For 11 crystals of space group P1, the table shows formation energy, mean nearest-neighbour distance and band gap. These are results of PBE calculations run in VASP. The column of mean atomic mass needs no calculation, only the formula.

```
crystal,mean atomic mass (u),formation energy (eV/atom),mean nearest-neighbour distance (Å),band gap (eV)
Mg4Si3GeN8,22.89,-1.03,1.8440,3.592
Si8GeSnC10,26.81,-0.07,1.9061,1.333
SiGeN2O,28.95,-1.05,1.7082,3.511
MgMo2P2O10,29.21,-2.14,1.6647,0.283
Al4Ga3InN8,34.00,-0.83,1.9291,2.240
Si5Ge7P16,40.87,0.07,2.2892,0.213
SiGeTeS3,54.08,-0.35,2.2333,1.451
Co2Ni2SiGe3,60.15,-0.33,2.3266,0.000
Nb8As5P3,75.67,-0.81,2.5776,0.000
TlAgTeS,117.98,-0.11,2.6269,0.000
CsSrI3,120.25,-1.76,3.4108,3.650
```

Of the crystals listed, CsSrI3 has the largest mean nearest-neighbour distance (3.4108 Å). The smallest belongs to MgMo2P2O10 (1.6647 Å). The mean atomic mass and the mean nearest-neighbour distance broadly rise together in this table. Not every pair follows the tendency. MgMo2P2O10 has a higher mean atomic mass than Mg4Si3GeN8 (29.21 u and 22.89 u), but its mean nearest-neighbour distance is smaller (1.6647 Å and 1.8440 Å). TlAgTeS (117.98 u) and CsSrI3 (120.25 u) are close in mean atomic mass, yet their mean nearest-neighbour distance values, 2.6269 Å and 3.4108 Å, differ clearly.

These calculations say nothing about whether each crystal can be made. Some have only ever existed on paper.